# A table of computed electron affinity, band gap and ionisation energy for films with (11-20) faces that contain antimony

Using HSE06@PBE in GPAW, we computed the electron affinity, band gap and ionisation energy of 11 films with (11-20) faces that contain antimony. The table summarizes these results. The geometries come from an earlier relaxation with PBE.

<table>
<tr><th>crystal</th><th>crystal structure</th><th>film</th><th>electron affinity (eV)</th><th>band gap (eV)</th><th>ionisation energy (eV)</th></tr>
<tr><td>PbSbAsO6(11-20)</td><td>P312</td><td>7.8 Å</td><td>4.41</td><td>3.97</td><td>8.381</td></tr>
<tr><td>AlSb(11-20)</td><td>wurtzite</td><td>8.8 Å</td><td>3.54</td><td>1.80</td><td>5.347</td></tr>
<tr><td>InBSbP(11-20)</td><td>P3m1</td><td>7.9 Å</td><td>3.66</td><td>1.33</td><td>4.983</td></tr>
<tr><td>Na3Li3Sb2(11-20)</td><td>P3m1</td><td>10.1 Å</td><td>2.46</td><td>1.26</td><td>3.724</td></tr>
<tr><td>GaAlSb2(11-20)</td><td>R3m</td><td>8.8 Å</td><td>3.73</td><td>1.23</td><td>4.961</td></tr>
<tr><td>Al2Ga3Sb5(11-20)</td><td>–</td><td>9 Å, Sb at the surface</td><td>3.72</td><td>1.22</td><td>4.935</td></tr>
<tr><td>Al2SbAs(11-20)</td><td>R3m</td><td>10.6 Å</td><td>4.19</td><td>1.11</td><td>5.295</td></tr>
<tr><td>Al4Ga6Bi5Sb5(11-20)</td><td>–</td><td>9 Å, Bi at the surface</td><td>3.47</td><td>1.01</td><td>4.481</td></tr>
<tr><td>AlB2SbP2(11-20)</td><td>P3m1</td><td>7.2 Å</td><td>4.23</td><td>0.97</td><td>5.199</td></tr>
<tr><td>AlGa2Sb3(11-20)</td><td>P3m1</td><td>6.6 Å</td><td>4.41</td><td>0.59</td><td>5.002</td></tr>
<tr><td>Zr2Rh2BiSb(11-20)</td><td>R3m</td><td>9.0 Å</td><td>3.54</td><td>0.50</td><td>4.048</td></tr>
</table>

A higher ionisation energy usually goes with a larger electron affinity in this set. AlSb(11-20) and GaAlSb2(11-20) run against this trend. AlSb(11-20) has the higher ionisation energy (5.347 eV against 4.961 eV). Yet its electron affinity is smaller (3.54 eV against 3.73 eV).